Computed substitution energy and distance to the site's neighbours, arsenic-doped crystals

The substitution energy and distance to the site's neighbours shown here were calculated for 13 arsenic-doped crystals with UPET 0.3.1 at the PET-OMat-S level.

```
crystal   crystal structure                                                                defect  substitution energy (eV)  mean distance to neighbours (Å)
FeSi                  P2_13                                            As-doped, cell of 32 atoms                     1.153                            2.589
LaSn3            Cu3Au type                                            As-doped, cell of 32 atoms                    -0.018                            3.359
Sn2SeO3                R-3m                                            As-doped, cell of 24 atoms                     1.724                            2.672
Si3C                  P-4m2   As-doped, +1.2% biaxial strain in the (001) plane, cell of 32 atoms                    -0.007                            2.342
Si3Ge7                  R3m                                            As-doped, cell of 30 atoms                     0.236                            2.519
LiPF6                   R-3    As-doped, +3% biaxial strain in the (0001) plane, cell of 32 atoms                     2.823                            1.770
MoS2                      –                                     As-doped, sheet, cell of 36 atoms                     1.383                            2.584
PdPt3Si4                 Pm                                            As-doped, cell of 32 atoms                     0.930                            2.700
Si2GeC                   Cm                                            As-doped, cell of 24 atoms                    -0.029                            2.383
Si3GeC2                P3m1                                            As-doped, cell of 24 atoms                     1.085                            2.069
SiGe3                P6_3mc  As-doped, −1.6% biaxial strain in the (0001) plane, cell of 32 atoms                     0.280                            2.474
NiSi2              fluorite                                            As-doped, cell of 24 atoms                     0.834                            2.419
ZnBeS2                 P3m1    As-doped, −3% biaxial strain in the (0001) plane, cell of 36 atoms                     2.534                            2.230
```

Across these crystals, the substitution energy varies without a clear dependence on the distance to the site's neighbours. The distance to the site's neighbours ranges from 1.770 Å for As-doped LiPF6 to 3.359 Å for As-doped LaSn3. Defect energies are given for neutral defects, with atoms exchanged with the pure elements.